# A survey of formation energy, volume per atom and elastic constant C44 in crystals of space group P4/nmm

For 7 crystals of space group P4/nmm, we collect here the formation energy, volume per atom and elastic constant C44 as calculated with PET-OMat-S+D3(BJ) using UPET 0.3.1.

```
crystal  formation energy (eV/atom)  volume per atom (Å³)  C44 (GPa)
CaLiSb                      −0.9753                 23.70         32
TiBrCl                      −1.2024                 21.74         21
CsCdP                       −0.3537                 28.96         14
KCdP                        −0.3676                 24.94         13
RbCdP                       −0.3411                 26.76         12
RbMgSb                      −0.5699                 32.86          9
CsMgSb                      −0.5834                 35.23          8
```

Looking down the table, the crystals with a larger volume per atom mostly show a lower elastic constant C44. CaLiSb does not fit this tendency: its volume per atom is larger than that of TiBrCl (23.70 Å³ against 21.74 Å³), yet its elastic constant C44 is higher (32 GPa against 21 GPa). For the series KCdP 13 GPa, RbCdP 12 GPa, CsCdP 14 GPa, where only one element changes down a group, the elastic constant C44 does not move consistently in either direction. The elastic constant C44 spans from 8 GPa for CsMgSb up to 32 GPa for CaLiSb.